The layer spacing and mean nearest-neighbour distance of 14 sheets that contain indium were calculated with PBE+D3(BJ) in Quantum ESPRESSO 7.5, and the results are collected in the following table.

<table>
<tr><th>crystal</th><th>form</th><th>layer spacing (Å)</th><th>mean nearest-neighbour distance (Å)</th></tr>
<tr><td>GaInO2</td><td>parallel, O over O</td><td>7.405</td><td>2.038</td></tr>
<tr><td>InSbTe2S</td><td>2 layers</td><td>9.409</td><td>2.850</td></tr>
<tr><td>GaInSe2</td><td>turned 180°, Se over Se</td><td>8.843</td><td>2.574</td></tr>
<tr><td>In2SeS</td><td>3 layers</td><td>8.220</td><td>2.596</td></tr>
<tr><td>In2Te3</td><td>3 layers</td><td>9.410</td><td>2.940</td></tr>
<tr><td>GaInS2</td><td>parallel, S over Ga</td><td>7.920</td><td>2.446</td></tr>
<tr><td>InS</td><td>turned 180°, S over a hollow</td><td>8.011</td><td>2.533</td></tr>
<tr><td>InSe</td><td>parallel, Se over a hollow</td><td>8.318</td><td>2.659</td></tr>
<tr><td>InSb3Te3Se3</td><td>2 layers</td><td>9.682</td><td>2.852</td></tr>
<tr><td>InSbTe2Se</td><td>2 layers</td><td>9.632</td><td>2.930</td></tr>
<tr><td>InPN2</td><td>3 layers</td><td>7.190</td><td>1.812</td></tr>
<tr><td>InTe</td><td>2 layers</td><td>8.699</td><td>2.824</td></tr>
<tr><td>InSbSe3</td><td>2 layers</td><td>9.259</td><td>2.771</td></tr>
<tr><td>GaIn3S4</td><td>2 layers</td><td>7.988</td><td>2.459</td></tr>
</table>

If we order the crystals by mean nearest-neighbour distance, the layer spacing mostly increases along the list, so a larger mean nearest-neighbour distance tends to come with a larger layer spacing. One exception is In2Te3 compared with InSb3Te3Se3. Its mean nearest-neighbour distance of 2.940 Å exceeds the 2.852 Å of InSb3Te3Se3, while its layer spacing of 9.410 Å is smaller than the 9.682 Å of InSb3Te3Se3. The layer spacing ranges from 7.190 Å for InPN2 up to 9.682 Å for InSb3Te3Se3.